Below you will find 16 crystals of space group R-3m. Their elastic constant C44, elastic constant C13 and bulk modulus were calculated with PBE, and the unnamed code was the program used.

<table>
<tr><th>crystal</th><th>C44 (GPa)</th><th>C13 (GPa)</th><th>bulk modulus (GPa)</th></tr>
<tr><td>Ti6NbN7</td><td>204</td><td>181.8</td><td>281.1</td></tr>
<tr><td>Ti2Nb3N5</td><td>201</td><td>226.6</td><td>294.9</td></tr>
<tr><td>Ge2B13</td><td>82</td><td>29.2</td><td>150.5</td></tr>
<tr><td>Mg3Zn2O5</td><td>71</td><td>80.0</td><td>155.3</td></tr>
<tr><td>MgZn3O4</td><td>56</td><td>98.2</td><td>161.1</td></tr>
<tr><td>CoPtSi4</td><td>47</td><td>131.3</td><td>161.3</td></tr>
<tr><td>Al4CuIr</td><td>43</td><td>81.0</td><td>109.3</td></tr>
<tr><td>Cd2SeS</td><td>32</td><td>46.4</td><td>65.8</td></tr>
<tr><td>KBiO2</td><td>30</td><td>36.5</td><td>67.1</td></tr>
<tr><td>MgAl2As2</td><td>27</td><td>32.8</td><td>60.0</td></tr>
<tr><td>MgGa2As2</td><td>26</td><td>29.6</td><td>56.0</td></tr>
<tr><td>KBiS2</td><td>23</td><td>23.0</td><td>38.0</td></tr>
<tr><td>NbSn3S8</td><td>20</td><td>18.5</td><td>35.4</td></tr>
<tr><td>MgIn2As2</td><td>18</td><td>26.4</td><td>46.5</td></tr>
<tr><td>InAgO2</td><td>12</td><td>73.7</td><td>108.5</td></tr>
<tr><td>MgTl2As2</td><td>6</td><td>21.1</td><td>32.6</td></tr>
</table>

Next, compare bulk modulus and elastic constant C44. In this table, a higher bulk modulus usually goes along with a higher elastic constant C44. Not every pair follows it. Compare InAgO2 and MgGa2As2: the bulk modulus of InAgO2 is 108.5 GPa, that of MgGa2As2 is 56.0 GPa, but for the elastic constant C44 we find 12 GPa for InAgO2 and 26 GPa for MgGa2As2, so the elastic constant C44 of InAgO2 is lower. Here is another way to group the data. Taking only the 3 crystals that contain niobium, the mean elastic constant C44 is 142 GPa. All the others give 36 GPa. Here is a series in which only one element moves down its group: MgAl2As2 27 GPa, MgGa2As2 26 GPa, MgIn2As2 18 GPa, MgTl2As2 6 GPa. The elastic constant C44 drops with each step. The highest elastic constant C44 belongs to Ti6NbN7, at 204 GPa. At the other end sits MgTl2As2, whose elastic constant C44 of 6 GPa is the lowest in the table.